Below are the lattice parameter a and lattice parameter b of 6 crystals of space group Cmcm that contain boron. We calculated them with PBEsol, using CP2K 2026.2. The mean atomic mass is not a calculated result. It follows directly from the formula.

```
crystal   a (Å)  mean atomic mass (u)  b (Å)
CrB      2.8981                    31  7.780
TaB      3.2635                    96  8.652
NiB      2.8997                    35  7.313
WB       3.1530                    97  8.431
NbB      3.2895                    52  8.733
MoB      3.1451                    53  8.490
```

On the whole, a crystal with a larger lattice parameter b also has a larger lattice parameter a. This is a tendency, not a law. CrB and NiB break the pattern. With 7.780 Å against 7.313 Å, CrB has the larger lattice parameter b. Its lattice parameter a of 2.8981 Å is smaller than the 2.8997 Å of NiB. Going down a group gives a clean trend here: CrB 2.8981 Å, MoB 3.1451 Å, WB 3.1530 Å. The lattice parameter a increases each time. Of all the crystals here, NbB has the largest lattice parameter a: 3.2895 Å. At the other end sits CrB, with 2.8981 Å.